## Computed values of maximum atomic spin moment and density of states near the Fermi level in films that contain titanium

Below are maximum atomic spin moment and density of states near the Fermi level for 6 films that contain titanium. Every value is a calculated result. The calculations used LDA and were run in GPAW. The calculations start from structures that had already been relaxed with PBE.

\begin{tabular}{lrrrr}
\hline
crystal & crystal structure & film & max. spin moment of an atom (μB) & DOS within 0.2 eV of the Fermi level (states/eV per atom) \\
\hline
HfTi2TaSi4(010) & – & 10 Å, Ta at the surface & 0.0 & 0.723 \\
TiNb3C2(10-10) & – & 11 Å, Ti at the surface & 0.3 & 0.828 \\
Ti5Se2S3(11-20) & – & 8 Å, Se at the surface & 0.5 & 1.011 \\
Ti2V3O10(001) & – & 7 Å, Ti at the surface & 0.9 & 0.483 \\
TiFeCo2(110) & – & 8 Å, Ti at the surface & 2.6 & 0.865 \\
TiMnSb2(11-20) & P-3m1 & 4.0 Å & 3.6 & 0.644 \\
\hline
\end{tabular}

Knowing the density of states near the Fermi level of a crystal in this table says little about its maximum atomic spin moment. Of all crystals in the table, TiMnSb2(11-20) has the largest maximum atomic spin moment, with 3.6 μB. HfTi2TaSi4(010) has the smallest, with 0.0 μB.